The following table contains calculated effective electron mass and band gap for 6 crystals of space group Pmm2. The calculations were done with PBE in Quantum ESPRESSO 7.5. Before these calculations, I relaxed all structures with PBEsol. Unlike the other columns, the mean atomic mass was not calculated but obtained from the formula.

```
crystal      mean atomic mass (u)  electron mass (mₑ)  band gap (eV)
Al2In2Sb3As                 90.48               0.039            0.4
CaHgAsI                    110.62               0.272            1.2
AlGaAsP                     50.65               0.315            1.2
Ba2ScNbO6                   50.85               0.928            1.3
Sr2NbBiO6                   57.31               1.831            1.4
BaSrTi2O6                   41.67               0.597            1.9
```

As a rule, though with some exceptions, I find a larger effective electron mass for crystals whose band gap is larger. This does not hold for BaSrTi2O6 and Ba2ScNbO6. Although the band gap of BaSrTi2O6 is larger (1.9 eV compared with 1.3 eV), its effective electron mass of 0.597 mₑ is smaller than the 0.928 mₑ of Ba2ScNbO6. The smallest effective electron mass in this set is that of Al2In2Sb3As (0.039 mₑ), and the largest is that of Sr2NbBiO6 (1.831 mₑ). With PBE, calculated band gaps usually come out smaller than experiment.